Calculations with PBE in the unnamed code gave the Poisson's ratio, density and elastic constant C44 of 13 crystals that contain selenium. The table below shows the results. The column for mean atomic mass is taken from the formula of each crystal. It is not a calculated result.

| crystal | structure | mean atomic mass (u) | Poisson's ratio | density (g/cm³) | C44 (GPa) |
|---|---|---|---|---|---|
| AlCuSe2 | I-42d | 62.12 | 0.305 | 4.639 | 39 |
| Zn6TeSe5 | P3m1 | 76.23 | 0.293 | 5.158 | 21 |
| Hg6TeSe5 | P3m1 | 143.83 | 0.355 | 7.532 | 11 |
| ZnBe2Cd3Se5S | P3m1 | 70.63 | 0.327 | 4.945 | 18 |
| LiInTeSe | P3m1 | 82.08 | 0.334 | 5.464 | 7 |
| Zn6Te2SeS3 | P31m | 68.55 | 0.292 | 4.802 | 22 |
| ZnHgSeS | P3m1 | 94.25 | 0.332 | 6.222 | 17 |
| Cd6TeSe5 | P3m1 | 99.74 | 0.353 | 5.378 | 12 |
| Zr4SeS7 | R3m | 55.69 | 0.225 | 3.797 | 24 |
| CdPbSe2 | R-3m | 119.39 | 0.324 | 7.442 | 24 |
| Pb4TeSe3 | R3m | 149.16 | 0.309 | 7.747 | 11 |
| Ge4SeS7 | R3m | 49.49 | 0.243 | 3.979 | 27 |
| Cd2TeSe | R3m | 107.85 | 0.340 | 5.440 | 12 |

Among these crystals, the elastic constant C44 is highest for AlCuSe2 and lowest for LiInTeSe. The values are 39 GPa and 7 GPa. Crystals with a higher Poisson's ratio mostly have a lower elastic constant C44.

Compare ZnHgSeS and Pb4TeSe3. The Poisson's ratio is 0.332 for ZnHgSeS and 0.309 for Pb4TeSe3. The elastic constant C44 is 17 GPa for ZnHgSeS and 11 GPa for Pb4TeSe3. So ZnHgSeS has the higher Poisson's ratio but the higher elastic constant C44. Averaged over the 7 crystals that contain tellurium, the elastic constant C44 is 14 GPa. Averaged over the others, it is 25 GPa.